### Band gaps of crystals that contain arsenic

Here we give the band gaps of 11 crystals that contain arsenic. The values come from EV93 calculations in VASP. The crystal structures were relaxed beforehand with r2SCAN. The mean atomic mass comes from the formula alone, not from the calculations.

\begin{tabular}{lrr}
\hline
crystal & mean atomic mass (u) & band gap (eV) \\
\hline
BaBe2As2 (I4/mmm) & 61.04 & 0.31 \\
In7Sb2As5 (R3m) & 101.56 & 0.00 \\
MgSiAs2 (I-42d) & 50.56 & 1.62 \\
PtAs (NiAs type) & 135.00 & 0.00 \\
AsNO (Cc) & 34.98 & 2.93 \\
Ca8BiAs3O2 (Amm2) & 56.17 & 1.32 \\
Ca8Bi3AsO2 (Amm2) & 75.32 & 1.06 \\
FeAsSe (P2\_1/c) & 69.91 & 0.46 \\
Ca4As2O (I4/mmm) & 46.59 & 1.40 \\
Ca4BiAsO (Cmcm) & 65.74 & 1.10 \\
Ga7Sb2As5 (R3m) & 79.01 & 0.00 \\
\hline
\end{tabular}

Group the crystals that contain oxygen. There are 5 of them, with a mean band gap of 1.56 eV. The others average 0.40 eV. As a rule, the mean atomic mass is lower where the band gap is larger. The rule does not always hold. Among the departures from this tendency is Ca8Bi3AsO2. Its band gap of 1.06 eV exceeds the 0.31 eV of BaBe2As2, whereas its mean atomic mass (75.32 u) is higher than the 61.04 u found for BaBe2As2.